## Band gap and maximum atomic spin moment of crystals of space group C2/m from calculation

The following table reports calculated band gap and maximum atomic spin moment for 12 crystals of space group C2/m, obtained with r2SCAN in GPAW.

| crystal | band gap (eV) | max. spin moment of an atom (μB) |
|---|---|---|
| Y5Mo2O12 | 0.382 | 0.328 |
| HfTi2TaO8 | 0.000 | 0.393 |
| Ca4RhIrO8 | 0.000 | 0.874 |
| HfTaRu2O8 | 0.000 | 1.162 |
| Sr2HfRuO6 | 0.000 | 1.475 |
| Na3Ti2CoO6 | 0.741 | 2.112 |
| Zn3CoF8 | 1.848 | 2.691 |
| NaCrO2 | 2.704 | 2.693 |
| FeCo2Se4 | 0.000 | 3.041 |
| Sc2FeRuO6 | 0.000 | 3.757 |
| FeRuBi2O6 | 0.000 | 3.963 |
| TaFePb2O6 | 1.329 | 4.110 |

No systematic correlation between the maximum atomic spin moment and the band gap is apparent in these data. Separating the 4 crystals that contain iron from the rest gives mean values of the maximum atomic spin moment of 3.718 μB and 1.466 μB, respectively.

Not every crystal treated here is necessarily one that can be made, since calculations of this kind do not show this, and some exist only on paper.